**Calculated volume per atom, bulk modulus and density for crystals of four elements**

Using the unnamed code with PBE, volume per atom, bulk modulus and density were calculated for 18 crystals of four elements. The table gives the results.

```
crystal      structure  volume per atom (Å³)  bulk modulus (GPa)  density (g/cm³)
Y4Ni3PtSb4       P-43m                 22.20               92.06            7.566
Cd2PbSe2S        P-3m1                 24.57               58.49            7.006
CaLaBi2O6        Fm-3m                 17.07              112.47            6.743
KNb2BiO6         Fm-3m                 13.33              179.76            6.599
Ti2Pb2SO5         Amm2                 15.99               59.60            6.459
HfSi4PbN8           P1                 11.49              148.62            6.297
NaHg2SI         P4/mmm                 31.73               22.19            6.104
AlGaIn2N4         P3m1                 13.57              145.55            5.848
Zr2TiNbSi4        Pmmm                 16.68              128.44            5.419
GaInAsP           P3m1                 25.10               57.69            4.803
Sn4TeSe2S5          Cm                 26.62               33.60            4.786
Si5Ge2SnC4        P3m1                 14.65              112.43            4.272
NaLiNb2O6           R3                 12.38               76.73            4.181
Ca4LiGaAs4          Cm                 24.55               42.25            3.631
Cs2CoNiCl6       P-3m1                 28.23               14.70            3.506
Na2CaIN         P4/mmm                 23.32               31.92            3.232
Ca2Al7GaO14         P1                 12.93              110.33            3.011
Al4AsPS3         P-6m2                 19.70               75.32            2.904
```

In general, the volume per atom falls as the bulk modulus rises, with a few departures. Compare Zr2TiNbSi4 with NaLiNb2O6. The bulk modulus of Zr2TiNbSi4 is 128.44 GPa, that of NaLiNb2O6 76.73 GPa, and yet the volume per atom of Zr2TiNbSi4 (16.68 Å³) is larger than that of NaLiNb2O6 (12.38 Å³). At 179.76 GPa, the bulk modulus of KNb2BiO6 is the highest in the set, while Cs2CoNiCl6 sits at the bottom with 14.70 GPa.